### A table of estimated Vickers hardness and lattice parameter a for crystals of space group R3m

For each of 9 crystals of space group R3m, the table shows the estimated Vickers hardness and lattice parameter a. These are calculated values (SevenNet-l3i5+D3(BJ), SevenNet).

| crystal | estimated Vickers hardness (GPa) | a (Å) |
|---|---|---|
| Si4GeC5 | 18.97 | 3.1081 |
| Si4SnC5 | 17.08 | 3.1745 |
| Ga3In2N5 | 9.98 | 3.3289 |
| Al3In2P5 | 5.16 | 3.9554 |
| Al2In3As3P2 | 4.50 | 4.1308 |
| Ga3In4As7 | 3.70 | 4.1968 |
| Ga3In2As4N | 3.35 | 3.9786 |
| Ga3In2SbAs4 | 3.30 | 4.1889 |
| AlIn3Sb2P2 | 2.84 | 4.2681 |

The highest estimated Vickers hardness belongs to Si4GeC5 (18.97 GPa), the lowest estimated Vickers hardness to AlIn3Sb2P2 (2.84 GPa). Ordering the crystals by rising lattice parameter a puts them roughly in order of falling estimated Vickers hardness. The tendency does not hold for Al2In3As3P2 and Ga3In2As4N. With 4.1308 Å, Al2In3As3P2 has a larger lattice parameter a than Ga3In2As4N (3.9786 Å), while its estimated Vickers hardness, 4.50 GPa, is higher than that of Ga3In2As4N (3.35 GPa). In the table, 4 crystals contain arsenic. Their mean estimated Vickers hardness is 3.71 GPa, compared with 10.81 GPa for the rest.